We used the unnamed code with PBEsol to calculate the distance to the site's neighbours, change in volume per atom, substitution energy and density of states near the Fermi level of 9 nickel-doped crystals that contain tungsten. The table shows the values.

| crystal | crystal structure | defect | mean distance to neighbours (Å) | change in volume (%) | substitution energy (eV) | DOS within 0.4 eV of the Fermi level (states/eV per atom) |
|---|---|---|---|---|---|---|
| Ru6WMo | P-6m2 | Ni-doped, cell of 24 atoms | 2.676 | -0.776 | -0.104 | 0.907 |
| Co3W | P6_3/mmc | Ni-doped, cell of 24 atoms | 2.512 | 0.129 | 0.042 | 0.825 |
| Ir3W | P6_3/mmc | Ni-doped, cell of 24 atoms | 2.701 | -0.835 | 0.505 | 0.590 |
| WN | WC type | Ni-doped, cell of 36 atoms | 2.264 | -0.491 | -1.043 | 0.435 |
| Al4CuW | Cmme | Ni-doped, cell of 36 atoms | 2.543 | 0.431 | -0.929 | 0.428 |
| VWN2 | Imm2 | Ni-doped, cell of 32 atoms | 2.204 | 0.102 | 2.612 | 0.415 |
| W4Si7Ge | Amm2 | Ni-doped, cell of 36 atoms | 2.594 | -0.137 | 1.277 | 0.296 |
| W2MoSi6 | C2/m | Ni-doped, cell of 45 atoms | 2.573 | -0.086 | 1.561 | 0.276 |
| WSi2 | I4/mmm | Ni-doped, cell of 27 atoms | 2.589 | -0.516 | 1.838 | 0.176 |

Crystals with a larger distance to the site's neighbours mostly have a smaller change in volume per atom. The tendency does not hold for Ni-doped Al4CuW and Ni-doped WN. Although the distance to the site's neighbours of Ni-doped Al4CuW is larger (2.543 Å against 2.264 Å), its change in volume per atom is larger (0.431 % against -0.491 %). The largest distance to the site's neighbours in the table is that of Ni-doped Ir3W, 2.701 Å. The smallest is that of Ni-doped VWN2, 2.204 Å. We consider neutral defects only. The energies assume that atoms are exchanged with the pure elements.